Below are band gap, lattice parameter a and density of 9 crystals of space group P312 that contain oxygen. None of the values is measured. They were computed in VASP 6.6.1 with PBEsol. Mean atomic mass is derived from the formula. It is not an output of the calculations. PBEsol usually underestimates band gaps relative to measurement.

| crystal | band gap (eV) | a (Å) | density (g/cm³) | mean atomic mass (u) |
|---|---|---|---|---|
| SrMnWO6 | 1.6 | 5.07 | 5.9 | 46.93 |
| CaTiMoO6 | 2.7 | 5.10 | 4.1 | 31.10 |
| AlGaIn2O4 | 0.0 | 5.11 | 6.6 | 48.79 |
| CaBiAsO6 | 1.6 | 5.22 | 5.9 | 46.66 |
| SrBiAsO6 | 1.7 | 5.26 | 6.0 | 51.95 |
| BaBiAsO6 | 1.7 | 5.29 | 6.2 | 57.47 |
| InAg5PO6 | 0.0 | 5.45 | 8.0 | 60.09 |
| Hf3O | 0.0 | 5.52 | 13.7 | 137.87 |
| Sn6CO | 0.0 | 5.95 | 7.2 | 92.53 |

The trend is positive. A higher mean atomic mass usually comes with a larger lattice parameter a. Not every pair fits. For SrMnWO6, the mean atomic mass is 46.93 u, higher than the 31.10 u of CaTiMoO6. Its lattice parameter a of 5.07 Å is smaller than the 5.10 Å of CaTiMoO6. The series CaBiAsO6 5.22 Å, SrBiAsO6 5.26 Å, BaBiAsO6 5.29 Å changes one element, moving down its group. The lattice parameter a increases every time.